## Crystals of space group P4/mmm: mean nearest-neighbour distance, elastic constant C33 and maximum zone-centre phonon frequency without LO shift

The mean nearest-neighbour distance, elastic constant C33 and maximum zone-centre phonon frequency without LO shift of 9 crystals of space group P4/mmm in this table come from SevenNet-l3i5 calculations in SevenNet.

```
crystal     mean nearest-neighbour distance (Å)  C33 (GPa)  max. phonon at Γ, no LO shift (cm⁻¹)
Ga2PtRh                                    2.68     223.73                                 200.3
LaMg7                                      3.19      35.25                                 203.9
Ga2Ru                                      2.55     241.18                                 287.7
Ti2MnIr                                    2.64     210.85                                 288.9
VCu2Ge                                     2.56     186.45                                 291.0
NaInO                                      2.29     154.89                                 294.0
Ba2TaSnO6                                  2.24     174.08                                 519.4
Sr2CaSn3O9                                 2.21     283.40                                 751.1
CaHf2SnO6                                  2.22     330.51                                 764.5
```

The highest maximum zone-centre phonon frequency without LO shift belongs to CaHf2SnO6 (764.5 cm⁻¹), the lowest to Ga2PtRh (200.3 cm⁻¹). A lower maximum zone-centre phonon frequency without LO shift is mostly found in crystals whose mean nearest-neighbour distance is larger. LaMg7 does not fit this trend. Its mean nearest-neighbour distance is larger than that of Ga2PtRh (3.19 Å against 2.68 Å), yet its maximum zone-centre phonon frequency without LO shift is higher (203.9 cm⁻¹ against 200.3 cm⁻¹). Mean maximum zone-centre phonon frequency without LO shift: 678.3 cm⁻¹ for the 3 crystals that contain tin, 261.0 cm⁻¹ for the rest. A similar mean nearest-neighbour distance need not mean a similar maximum zone-centre phonon frequency without LO shift. Ba2TaSnO6 has 2.24 Å and 519.4 cm⁻¹, CaHf2SnO6 has 2.22 Å and 764.5 cm⁻¹.